## Films that contain nickel: mean nearest-neighbour distance and surface energy

Here are 16 films that contain nickel with their mean nearest-neighbour distance and surface energy. The values were calculated with r2SCAN, using VASP 6.6.1.

| crystal | crystal structure | film | mean nearest-neighbour distance (Å) | surface energy (J/m²) |
|---|---|---|---|---|
| NiPdSi2(010) | Pmn2_1 | 10.7 Å | 2.334 | 1.8 |
| CoNiSi3Ge(11-20) | R3m | 5.7 Å | 2.317 | 1.6 |
| NbAlNi2(110) | Heusler | 8.4 Å | 2.466 | 2.1 |
| Zr2Ni(101) | I4/mcm | 8.0 Å | 2.605 | 1.9 |
| YNi2B2C(100) | I4/mmm | 3.5 Å | 1.798 | 2.3 |
| NiRuSi(10-10) | P-62m | 11.5 Å | 2.375 | 2.2 |
| NiS(10-10) | NiAs type | 11.8 Å | 2.326 | 0.6 |
| NiAg(11-20) | WC type | 5.4 Å | 2.457 | 1.2 |
| Ni2SiGe(001) | P2_1/m | 11.3 Å | 2.288 | 1.5 |
| NiAs(10-10) | NiAs type | 9.4 Å | 2.367 | 0.9 |
| HfCoNiSi2(010) | C2/m | 7.4 Å | 2.320 | 2.6 |
| Sc2InNi2(100) | P4/mbm | 7.1 Å | 2.565 | 1.6 |
| NiRuSiGe(100) | P2_1 | 9.4 Å | 2.388 | 1.6 |
| TiNiGe(010) | Pnma | 5.6 Å | 2.395 | 2.4 |
| AlNiCu(110) | I4mm | 6.2 Å | 2.417 | 1.6 |
| NiAs2(001) | Pnnm | 7.1 Å | 2.271 | 1.2 |

If you sort the crystals by mean nearest-neighbour distance, the surface energy jumps around without any clear trend.